Point defects in crystals that contain silicon: calculated change in volume per atom and maximum gap near the Fermi level

The values in the table were obtained from PBEsol calculations in the unnamed plane-wave code and cover the change in volume per atom and maximum gap near the Fermi level of 12 point defects in crystals that contain silicon.

```
crystal    crystal structure                                                                defect  change in volume (%)  max. gap near the Fermi level (eV)
Si15Ge                    Cm                                            In-doped, cell of 48 atoms                   1.2                               0.205
SiGe                      Cm                                                                 4% Bi                   1.2                               0.259
SiC                   P6_3mc                                                              12.5% Sn                   6.3                               0.370
HfSiC2                    Cm                                             N-doped, cell of 32 atoms                  -2.0                               0.638
Si3SnC4                 P3m1  Sb-doped, −1.5% biaxial strain in the (0001) plane, cell of 32 atoms                   0.3                               0.757
CdCu2SiS4             Pmn2_1                                            Cl-doped, cell of 32 atoms                   3.1                               0.876
CdSiP2                 I-42d                                                               6.25% B                  -1.4                               1.184
SiSn6O8                F-43m                                                              16.7% Ge                  -2.2                               1.400
SnSiO4                  Cmmm                                            Al-doped, cell of 48 atoms                  -1.7                               2.392
SiGeO4                    C2                                            Bi-doped, cell of 36 atoms                   4.4                               2.843
SiO2                    C2/c                                            Se-doped, cell of 24 atoms                   3.0                               3.755
Si3N4                  I-43d                                            Al-doped, cell of 56 atoms                   0.7                               3.901
```

In this table, the maximum gap near the Fermi level and the change in volume per atom showed no clear relation. The 3 crystals that contain tin had a mean change in volume per atom of -1.2 %, against 1.8 % for the remaining crystals. The largest change in volume per atom in the table was found for SiC with 12.5% Sn (6.3 %), the smallest change in volume per atom for SiSn6O8 with 16.7% Ge (-2.2 %).